## Crystals that contain indium: band gaps

The band gaps given here for 8 crystals that contain indium are calculated values (B3LYP, VASP). Prior to these calculations, the crystal structures were relaxed with PBEsol. Values of the mean atomic mass were obtained from the formula, not from the calculations.

| crystal | mean atomic mass (u) | band gap (eV) |
|---|---|---|
| AlIn2As3 (Imm2) | 80.23 | 1.52 |
| Al2InSb3 (I-4m2) | 89.01 | 1.86 |
| Al4InSb5 (Cm) | 83.15 | 1.93 |
| AlGaInP3 (P3m1) | 50.74 | 2.36 |
| AlInP2 (F-43m) | 50.94 | 2.56 |
| YScInN3 (P3m1) | 48.45 | 2.70 |
| AlIn3O6 (R3) | 46.74 | 3.75 |
| LuAlIn2O6 (R3) | 52.76 | 4.60 |

Of the crystals in the table, LuAlIn2O6 has the largest band gap (4.60 eV) and AlIn2As3 the smallest band gap (1.52 eV). A larger band gap is mostly accompanied by a lower mean atomic mass in this table. Although the band gap of LuAlIn2O6 (4.60 eV) is larger than that of AlGaInP3 (2.36 eV), the mean atomic mass of LuAlIn2O6 (52.76 u) is higher than that of AlGaInP3 (50.74 u). Calculations of this kind do not establish whether all of these crystals can be synthesized. Some of them exist only as computed structures.